This table reports calculated formation energy and minimum direct gap for 13 crystals that contain cadmium. The calculations were made with PBE+D3(BJ) in CP2K. Calculations of this kind do not show whether all of these crystals can be made, and some of them exist only on paper.

```
crystal             formation energy (eV/atom)  minimum direct gap (eV)
Zn3Cd3HgSe7 (R3m)                       -0.507                      0.2
Mg2Cd3O5 (I-4m2)                        -1.564                      0.4
Zn5CdSe6 (Amm2)                         -0.316                      0.5
CdSnO3 (Pnma)                           -1.327                      0.6
ZnCd2SeS2 (P3m1)                        -0.676                      0.7
ZnCd2Se3 (I-4m2)                        -0.579                      0.7
In2CdSe4 (I-42m)                        -0.550                      0.7
MgZn3Cd3Se7 (R3m)                       -0.661                      0.8
Cd3SeS2 (I-4m2)                         -0.679                      0.8
CdSnO2 (I4mm)                           -1.130                      1.0
ZnCdSeS (R3m)                           -0.710                      1.1
ZnCdSn2O4 (P4/nmm)                      -1.062                      1.2
Zn5CdS6 (Amm2)                          -0.532                      1.3
```

The minimum direct gap is largest for Zn5CdS6 and smallest for Zn3Cd3HgSe7, with values of 1.3 eV and 0.2 eV. Across this set, the minimum direct gap gives no reliable indication of the formation energy. The 4 crystals that contain sulfur have a mean minimum direct gap of 1.0 eV, and the others one of 0.7 eV.